## Calculated shear modulus and elastic constant C12 of crystals of space group P4/mmm

For 14 crystals of space group P4/mmm, the table gives shear modulus and elastic constant C12. The values come from MACE-MPA-0 calculations run in MACE.

| crystal | shear modulus (GPa) | C12 (GPa) |
|---|---|---|
| TiNbSiC | 73.98 | 237.4 |
| HfCrN2 | 97.17 | 176.6 |
| ZrHfB2 | 80.96 | 152.9 |
| In3Ni9C | 67.94 | 112.5 |
| SrAl2PbO6 | 59.35 | 108.0 |
| BaCaHf2O6 | 86.72 | 92.0 |
| Ba3Zr2TaO9 | 83.93 | 86.0 |
| Hf2VRu | 64.42 | 83.4 |
| MgZr2N3Cl | 70.34 | 73.2 |
| Mg2AgPt | 33.07 | 59.0 |
| Na2TaBiO6 | 80.10 | 46.5 |
| La2CuSi | 7.30 | 45.2 |
| Mg2NiAu | 31.31 | 27.7 |
| La2Al8Mo | 49.61 | 22.9 |

As a rule, the entries with a higher elastic constant C12 are also those with a higher shear modulus. The trend does not hold for SrAl2PbO6 and Na2TaBiO6. Although the elastic constant C12 of SrAl2PbO6 is higher (108.0 GPa versus 46.5 GPa), its shear modulus is lower (59.35 GPa versus 80.10 GPa). Likewise, TiNbSiC has a higher elastic constant C12 than BaCaHf2O6, 237.4 GPa compared with 92.0 GPa, while its shear modulus is lower, with 73.98 GPa for TiNbSiC and 86.72 GPa for BaCaHf2O6. The highest shear modulus in the table belongs to HfCrN2, at 97.17 GPa, and the lowest to La2CuSi, at 7.30 GPa. A mean shear modulus of 82.32 GPa holds for the 4 crystals that contain hafnium, against 55.69 GPa for the rest.